# Computed maximum atomic spin moments for crystals that contain oxygen

Using PBEsol in VASP 6.6.1, maximum atomic spin moments were calculated for 19 crystals that contain oxygen, and the table gives the results. All structures come from an earlier relaxation with PBE, a different method. Only the formula is needed for the mean atomic mass, so this column is not a calculated result.

<table>
<tr><th>crystal</th><th>max. spin moment of an atom (μB)</th><th>mean atomic mass (u)</th></tr>
<tr><td>CdFeO2 (Pmmm)</td><td>3.5</td><td>50.1</td></tr>
<tr><td>VWO5 (I4mm)</td><td>0.0</td><td>45.0</td></tr>
<tr><td>MgZnCd2Co2O6 (Cm)</td><td>2.6</td><td>44.0</td></tr>
<tr><td>KLaCrO4 (Cmmm)</td><td>2.2</td><td>42.0</td></tr>
<tr><td>SrZrFe2O6 (P4/mmm)</td><td>2.4</td><td>38.7</td></tr>
<tr><td>Sr2MnFeO6 (Fm-3m)</td><td>3.0</td><td>38.2</td></tr>
<tr><td>Ti3WO8 (Cmmm)</td><td>0.1</td><td>38.0</td></tr>
<tr><td>CrGa2O4 (spinel)</td><td>3.5</td><td>36.5</td></tr>
<tr><td>MnO (R-3m)</td><td>4.3</td><td>35.5</td></tr>
<tr><td>NbFeO4 (I-4m2)</td><td>3.7</td><td>35.5</td></tr>
<tr><td>Mn2GeO4 (spinel)</td><td>4.4</td><td>35.2</td></tr>
<tr><td>TiNbO4 (P-4m2)</td><td>0.5</td><td>34.1</td></tr>
<tr><td>KRuO4 (I4_1/a)</td><td>0.5</td><td>34.0</td></tr>
<tr><td>Co3NiO6 (R3)</td><td>0.7</td><td>33.1</td></tr>
<tr><td>TiMnO3 (R-3)</td><td>4.3</td><td>30.2</td></tr>
<tr><td>VFeO4 (I-4m2)</td><td>3.5</td><td>28.5</td></tr>
<tr><td>VO2 (C2/m)</td><td>1.2</td><td>27.6</td></tr>
<tr><td>CaMgTi4O8 (Amm2)</td><td>0.0</td><td>27.4</td></tr>
<tr><td>Li2VO3 (Cc)</td><td>1.0</td><td>18.8</td></tr>
</table>

Here, knowing the maximum atomic spin moment of a crystal says little about its mean atomic mass. Taking the 4 crystals that contain manganese as one group, their mean maximum atomic spin moment is 4.0 μB, against 1.7 μB for the rest.